Table of elastic constant C33, estimated Vickers hardness, density and elastic constant C11 for crystals of two elements

Each of the 7 crystals of two elements in the table has its elastic constant C33, estimated Vickers hardness, density and elastic constant C11 listed, as calculated with PBE+D3(BJ) in CP2K.

```
crystal  structure  C33 (GPa)  estimated Vickers hardness (GPa)  density (g/cm³)  C11 (GPa)
AlN       wurtzite        360                              18.7              3.3      382.1
InN       wurtzite        212                               7.8              6.7      202.7
AlP       wurtzite        178                               7.1              2.4      156.7
AlAs      wurtzite        151                               6.0              3.7      131.0
InP       wurtzite        127                               4.7              4.7      108.7
Sn3N4       P6_3/m        246                               4.3              5.8      133.7
InSb      wurtzite         83                               2.9              5.6       68.8
```

In most pairs, the crystal with the higher elastic constant C11 also has the higher estimated Vickers hardness. Sn3N4 and AlAs go against this. The elastic constant C11 is 133.7 GPa for Sn3N4 and 131.0 GPa for AlAs, while the estimated Vickers hardness is 4.3 GPa for Sn3N4 and 6.0 GPa for AlAs, so Sn3N4 has the lower estimated Vickers hardness despite its higher elastic constant C11. Replacing one element by its heavier group neighbours, as in AlN 382.1 GPa, AlP 156.7 GPa, AlAs 131.0 GPa, decreases the elastic constant C11 each time.